## Comparing band gap and lattice parameter a among crystals of space group I4/m that contain oxygen

The table below lists the calculated band gap and lattice parameter a of 12 crystals of space group I4/m that contain oxygen, obtained with LDA in SIESTA. The mean atomic mass in the table requires no calculation, since it follows from the formula.

```
crystal    band gap (eV)   a (Å)  mean atomic mass (u)
Ba2TaBiO6            2.7  5.9510                  76.1
Ba2CaMoO6            2.2  5.8174                  50.7
TaSn2SbO6            0.5  5.7308                  63.6
ZrSnPb2O6            2.2  5.7166                  72.0
Ca2TaBiO6            2.5  5.7021                  56.6
Sr2ZrHfO6            3.9  5.6719                  54.1
Sr2ZrSnO6            4.0  5.6638                  48.1
Sr2ZrNbO6            0.0  5.6533                  45.5
Sr2HfSnO6            4.2  5.6437                  56.8
Sr2HfTiO6            2.7  5.5501                  49.8
Sr2RuSnO6            0.0  5.5359                  49.1
Ca2VSbO6             0.0  5.3844                  34.9
```

Among these crystals, Ba2TaBiO6 has the largest lattice parameter a at 5.9510 Å, while Ca2VSbO6 has the smallest at 5.3844 Å. Broadly, crystals with a larger lattice parameter a also tend to have a higher mean atomic mass. Ba2CaMoO6 does not fit this tendency: its lattice parameter a is larger than that of Sr2HfSnO6 (5.8174 Å against 5.6437 Å), yet its mean atomic mass is lower (50.7 u against 56.8 u).